Crystals that contain strontium, band gaps

I calculated the band gaps of 10 crystals that contain strontium with LDA in Quantum ESPRESSO, and the table below lists the results. Geometries: relaxed earlier with PBEsol, then kept fixed for these calculations. Unlike the other columns, the mean atomic mass is not computed but read off the formula.

```
crystal              mean atomic mass (u)  band gap (eV)
Sr2AlPd2 (Fdd2)                      83.0           0.00
SrTi2PbO6 (P4mm)                     48.7           1.86
SrLi2Ta2O7 (I4/mmm)                  47.9           2.10
Sr2ZrHfO6 (P4/mmm)                   54.1           3.41
Sr2Ge (Pnma)                         82.6           0.27
Sr2BrN (R-3m)                        67.3           1.82
SrCaSi (Pnma)                        51.9           0.32
Sr2MgWO6 (Fm-3m)                     47.9           2.84
SrZrO3 (Pnma)                        45.4           3.71
Sr2TiSnO6 (Fm-3m)                    43.8           3.14
```

SrZrO3 has the largest band gap in the table (3.71 eV), and Sr2AlPd2 has the smallest band gap (0.00 eV). I see a tendency for the band gap to be smaller where the mean atomic mass is higher. I note Sr2ZrHfO6 as an exception. Against SrLi2Ta2O7, it has the higher mean atomic mass (54.1 u against 47.9 u), while its band gap is larger (3.41 eV against 2.10 eV). As usual with LDA, the band gaps here are likely underestimated relative to experiment.